The 14 crystals of space group P-3m1 in the table below were treated with PET-MAD-S 1.6 in UPET, and their calculated transverse speed of sound, elastic constant C33 and minimum optical phonon frequency are listed.

| crystal | transverse speed of sound (km/s) | C33 (GPa) | min. optical phonon at Γ (cm⁻¹) |
|---|---|---|---|
| Sc2VN3 | 5.830 | 460.8 | 182.2 |
| TiMoN2 | 5.011 | 552.6 | 201.6 |
| SrCaCu2P2 | 3.311 | 102.1 | 97.0 |
| Nb4Ru2CN | 2.611 | 404.8 | 35.4 |
| AlCu2Ag | 2.484 | 219.1 | 73.0 |
| SrAl2Ga2 | 2.204 | 47.4 | 89.0 |
| CaAg2S2 | 2.063 | 84.3 | 71.9 |
| InAuPd2 | 1.649 | 237.0 | 69.3 |
| Ag3Bi2AsSe6 | 1.632 | 72.8 | -103.6 |
| V2In4O7 | 1.577 | 54.2 | 24.2 |
| CaPb2P2 | 1.500 | 40.5 | 41.6 |
| AgAuSn2 | 1.485 | 127.2 | 62.8 |
| K2AgBr3 | 1.408 | 30.5 | 42.4 |
| KTlBr2 | 1.255 | 29.6 | 37.0 |

Broadly speaking, the transverse speed of sound follows the minimum optical phonon frequency: where one is higher, the other is usually higher. The comparison of InAuPd2 with Nb4Ru2CN runs counter to this trend. Although InAuPd2 has the higher minimum optical phonon frequency of the two (69.3 cm⁻¹ against 35.4 cm⁻¹), its transverse speed of sound is lower (1.649 km/s against 2.611 km/s). Separating the table into the 3 crystals that contain nitrogen and the others gives mean minimum optical phonon frequencies of 139.7 cm⁻¹ and 45.9 cm⁻¹ respectively. In the table, imaginary phonon frequencies are given as negative values. Their presence shows that the structure is not stable in this form. Not all of the crystals listed need be obtainable in practice. Calculations such as these do not address that question, and some of the structures exist only on paper.